Volume per atom and elastic constant C13 computed for crystals that contain copper

For 11 crystals that contain copper, volume per atom and elastic constant C13 were calculated with PET-OMat-S using UPET. The results are given below.

| crystal | volume per atom (Å³) | C13 (GPa) |
|---|---|---|
| CuPb2S3 (P-6) | 29.14 | 21 |
| BaCuSn3 (I4mm) | 27.58 | 35 |
| InCu2BiSb2 (R3m) | 24.24 | 44 |
| RbAlCuN2 (P-4m2) | 17.00 | 25 |
| FeCuSbAs (P3m1) | 16.89 | 63 |
| Ni2Cu3Ag3 (P-6m2) | 14.71 | 60 |
| InCo2Cu (P3m1) | 14.24 | 87 |
| NaVCuN2 (P-4m2) | 13.66 | 29 |
| Al2Co2Cu (R-3m) | 12.66 | 77 |
| Co2Ni2CuPd (P3m1) | 11.88 | 98 |
| HfCuN2 (I4_1/amd) | 11.57 | 126 |

On the whole, volume per atom decreases as elastic constant C13 increases. Entries with a higher elastic constant C13 mostly show a smaller volume per atom. The tendency does not hold for FeCuSbAs compared with NaVCuN2. Although the elastic constant C13 of FeCuSbAs is higher (63 GPa against 29 GPa), its volume per atom, 16.89 Å³, is larger than the 13.66 Å³ of NaVCuN2. Of the crystals in the table, 3 contain cobalt. Their mean volume per atom is 12.93 Å³, compared with 19.35 Å³ for the others.